This page collects the calculated elastic constant C11, elastic constant C12 and transverse speed of sound of 8 crystals that contain nitrogen, obtained with MACE-MPA-0 in MACE.

<table>
<tr><th>crystal</th><th>C11 (GPa)</th><th>C12 (GPa)</th><th>transverse speed of sound (km/s)</th></tr>
<tr><td>Zr4C3N (Pm-3m)</td><td>537</td><td>136</td><td>5.3</td></tr>
<tr><td>Si3Ge3N8 (R3)</td><td>395</td><td>137</td><td>5.1</td></tr>
<tr><td>NbN (WC type)</td><td>659</td><td>278</td><td>4.7</td></tr>
<tr><td>HfTiN2 (P-6m2)</td><td>503</td><td>157</td><td>4.0</td></tr>
<tr><td>TiMoN2 (R-3m)</td><td>445</td><td>195</td><td>4.0</td></tr>
<tr><td>YAlInN3 (P3m1)</td><td>278</td><td>135</td><td>3.3</td></tr>
<tr><td>Zr3N4 (Fd-3m)</td><td>231</td><td>148</td><td>3.3</td></tr>
<tr><td>CdGeN2 (I-42d)</td><td>210</td><td>120</td><td>3.1</td></tr>
</table>

Where the elastic constant C11 is higher, the transverse speed of sound is usually higher too. HfTiN2 goes against this: its elastic constant C11 is higher than that of Si3Ge3N8 (503 GPa against 395 GPa), yet its transverse speed of sound is lower (4.0 km/s against 5.1 km/s). The highest elastic constant C11 belongs to NbN at 659 GPa, the lowest elastic constant C11 to CdGeN2 at 210 GPa.